## Data set: density, effective hole mass, volume per atom and effective electron mass of crystals that contain gallium

VASP 6.6.1 was used with LAK to calculate the density, effective hole mass, volume per atom and effective electron mass of the 18 crystals that contain gallium tabulated below.

```
crystal,structure,density (g/cm³),hole mass (mₑ),volume per atom (Å³),electron mass (mₑ)
LuGaO3,P6_3/mmc,7.919,1.21,12.3,0.34
GaAgO2,R-3m,6.929,0.94,12.6,0.34
GaIn3N4,P3m1,6.477,0.18,15.1,0.06
YGaN2,R-3m,6.320,0.74,12.3,0.45
AlGaIn4N6,P3,6.175,0.35,14.3,0.12
ZnGa2SnN4,Pm,6.121,0.42,12.9,0.13
GaN,wurtzite,5.899,0.45,11.8,0.19
YScGaN3,P3m1,5.634,0.69,12.1,0.41
Ga3AlN4,P-43m,5.310,0.51,11.4,0.23
Ga3In2As5,Imm2,5.144,0.09,26.3,0.03
GaAgSeS,I2_12_12_1,4.914,0.55,24.4,0.17
AlGaInAs3,P3m1,4.686,0.16,25.8,0.07
GaAlN2,P-4m2,4.652,0.56,11.1,0.27
GaAlN2,P3m1,4.646,0.74,11.1,0.25
GaB2PN2,P3m1,4.156,0.36,10.0,0.44
Ga3InP4,P-43m,4.145,0.25,22.4,0.15
Al3GaSbAs3,Ima2,4.070,0.23,25.4,0.16
GaP,wurtzite,3.980,0.30,21.0,0.21
```

Of the crystals listed, GaB2PN2 has the smallest volume per atom (10.0 Å³) and Ga3In2As5 the largest (26.3 Å³). In most cases, the entries with a larger effective electron mass are those with a smaller volume per atom. One counter-example is YGaN2, whose effective electron mass of 0.45 mₑ is larger than the 0.27 mₑ of GaAlN2 (P-4m2). Even so, its volume per atom is larger, at 12.3 Å³ compared with 11.1 Å³.